Effective hole mass, minimum direct gap and effective electron mass of crystals that contain gallium

Below are 9 crystals that contain gallium with their effective hole mass, minimum direct gap and effective electron mass. The values come from PBE calculations run in GPAW. The structures were relaxed with a different method, PBEsol, before these calculations. The mean atomic mass is given for reference. It is derived from the formula, not computed.

| crystal | structure | hole mass (mₑ) | mean atomic mass (u) | minimum direct gap (eV) | electron mass (mₑ) |
|---|---|---|---|---|---|
| Al2Ga2Bi2Se9 | Pbam | 1.636 | 88.14 | 0.536 | 0.147 |
| AlGa2SbAs2 | Pmn2_1 | 0.106 | 73.01 | 0.606 | 0.048 |
| Al2Ga3As5 | Imm2 | 0.149 | 63.77 | 1.062 | 0.068 |
| AlGaAsP | Pm | 0.224 | 50.65 | 1.440 | 0.306 |
| GaP | zinc blende | 0.215 | 50.35 | 1.962 | 0.320 |
| YAlGa2P4 | Pm | 0.984 | 47.40 | 1.184 | 0.124 |
| AlGa3S6 | R3 | 0.579 | 42.85 | 1.305 | 0.116 |
| Y3Sc2GaN6 | Cm | 0.488 | 42.53 | 0.920 | 0.245 |
| ScGaB2N4 | P-42m | 1.242 | 24.04 | 2.574 | 1.087 |

Among these crystals, ScGaB2N4 has the largest minimum direct gap (2.574 eV) and Al2Ga2Bi2Se9 the smallest minimum direct gap (0.536 eV). In most pairs of crystals, the one with the larger effective electron mass also has the larger minimum direct gap.

Not every crystal fits. Al2Ga2Bi2Se9 has the larger effective electron mass (0.147 mₑ, against 0.068 mₑ for Al2Ga3As5) but the smaller minimum direct gap (0.536 eV, against 1.062 eV). Crystals that contain aluminium, 6 in all, average 1.022 eV in minimum direct gap, against 1.819 eV for the rest.

Whether all of these crystals can be made is not answered by such calculations. Some exist only on paper.